Band gap, formation energy and mean nearest-neighbour distance of crystals that contain yttrium

Calculations with MS2, run in VASP, provide the band gap, formation energy and mean nearest-neighbour distance of the 9 crystals that contain yttrium listed below. The mean atomic mass is obtained from the formula, not from the computational results.

| crystal | band gap (eV) | formation energy (eV/atom) | mean atomic mass (u) | mean nearest-neighbour distance (Å) |
|---|---|---|---|---|
| LuYO3 (P3m1) | 4.6 | −3.77 | 62.4 | 2.22 |
| LaYO3 (R-3c) | 4.7 | −3.63 | 55.2 | 2.25 |
| YSc3AlN5 (Cm) | 0.6 | −1.75 | 32.1 | 2.17 |
| Y3InO (Pm-3m) | 0.0 | −1.55 | 79.5 | 2.57 |
| Y3GaO (Pm-3m) | 0.0 | −1.50 | 70.5 | 2.53 |
| Y3AlO (Pm-3m) | 0.0 | −1.46 | 61.9 | 2.55 |
| YRh3B (Pm-3m) | 0.0 | −0.73 | 81.7 | 2.26 |
| YRh3C (Pm-3m) | 0.0 | −0.44 | 81.9 | 2.24 |
| LiY2Ru (Heusler) | 0.0 | −0.22 | 71.5 | 3.00 |

A larger band gap is usually accompanied by a smaller mean nearest-neighbour distance in this table. Not every pair follows the trend. LaYO3, whose band gap is larger than that of YSc3AlN5 (4.7 eV versus 0.6 eV), has a mean nearest-neighbour distance of 2.25 Å, which is larger than the 2.17 Å found for YSc3AlN5. Descending one group, as in Y3AlO 2.55 Å, Y3GaO 2.53 Å, Y3InO 2.57 Å, the mean nearest-neighbour distance neither rises nor falls consistently.